Using SIESTA 5.4.2, the work function and density of states near the Fermi level were calculated at the LDA level for 15 films that contain tungsten, and the values are summarised in the following table. The geometries were taken from earlier relaxations performed with PBE.

```
crystal       crystal structure                    film  work function (eV)  DOS within 0.2 eV of the Fermi level (states/eV per atom)
TaWN2(11-20)              P-6m2                   8.7 Å                4.44                                                       0.36
IrWO4(001)               P2_1/c                   7.8 Å                5.68                                                       0.47
ZrHfWN3(010)               Imm2                   6.7 Å                2.91                                                       0.50
WMoSi4(100)                   –  8 Å, Si at the surface                4.54                                                       0.56
WMoN2(100)                 Imm2                   4.3 Å                4.25                                                       0.68
HfWO4(010)                 Cmmm                  14.0 Å                3.92                                                       0.70
TiWSi2(010)               P-6m2                   7.4 Å                3.87                                                       0.82
W5Mo(010)                  Cmmm                   6.7 Å                4.83                                                       0.87
AgW2(11-20)           CdI2 type                   9.3 Å                4.95                                                       0.89
TaWMo2(010)                Cmm2                   6.8 Å                4.59                                                       0.96
CoWP(010)                  Pnma                   3.8 Å                4.69                                                       1.05
TaNbW2(001)                C2/c                   4.6 Å                4.47                                                       1.31
WPb2(0001)               P6_222                   7.6 Å                4.30                                                       1.33
WMo3(0001)                 R-3m                   3.7 Å                3.93                                                       1.42
NbWMo(100)                 Fmm2                   4.8 Å                3.55                                                       1.45
```

The data show no consistent trend linking the density of states near the Fermi level to the work function. Crystals that contain nitrogen, of which there are 3, show a mean density of states near the Fermi level of 0.51 states/eV per atom, against 0.99 states/eV per atom for the rest of the table. Values of the density of states near the Fermi level range from 0.36 states/eV per atom for TaWN2(11-20) to 1.45 states/eV per atom for NbWMo(100). TaWN2(11-20) and TaNbW2(001) are almost indistinguishable in work function (4.44 eV against 4.47 eV), yet their density of states near the Fermi level differs substantially, being 0.36 states/eV per atom for TaWN2(11-20) and 1.31 states/eV per atom for TaNbW2(001).